Defect formation energy and density of states near the Fermi level of hydrogen interstitials

Calculations with PBEsol in VASP gave the defect formation energy and density of states near the Fermi level of 10 hydrogen interstitials, which are listed in the table.

```
crystal       crystal structure                                                                     defect  defect formation energy (eV)  DOS within 0.4 eV of the Fermi level (states/eV per atom)
Ba2LaTaCu2O8             P4/mmm                                           H interstitial, cell of 29 atoms                         2.817                                                      0.172
MgAgSb                    I-4m2  H interstitial, +1.2% biaxial strain in the (001) plane, cell of 25 atoms                         1.171                                                      0.182
BaNb2PbO6                 Fm-3m                                           H interstitial, cell of 31 atoms                         1.060                                                      0.263
NaAg2               cubic Laves                                           H interstitial, cell of 25 atoms                         0.414                                                      0.264
ZrTa2C3                   P-3m1                                           H interstitial, cell of 37 atoms                         0.873                                                      0.277
Be4GaRe                   F-43m                                           H interstitial, cell of 25 atoms                         0.344                                                      0.446
SnSb                  rock salt                                           H interstitial, cell of 33 atoms                         0.831                                                      0.452
Cr2GeC                 P6_3/mmc                                           H interstitial, cell of 33 atoms                         0.979                                                      0.944
Co2Ir                 CdI2 type                                           H interstitial, cell of 28 atoms                        -0.286                                                      1.279
Ba3Sr                  P6_3/mmc                                           H interstitial, cell of 25 atoms                        -0.663                                                      1.564
```

Where the density of states near the Fermi level was higher, the defect formation energy was mostly lower. An example that did not follow was the H interstitial in Cr2GeC against the H interstitial in NaAg2. The density of states near the Fermi level was 0.944 states/eV per atom for the H interstitial in Cr2GeC and 0.264 states/eV per atom for the H interstitial in NaAg2, yet the defect formation energy of the H interstitial in Cr2GeC (0.979 eV) was higher than that of the H interstitial in NaAg2 (0.414 eV).

Only neutral defects were considered, and each energy assumes that atoms were exchanged with the pure elements.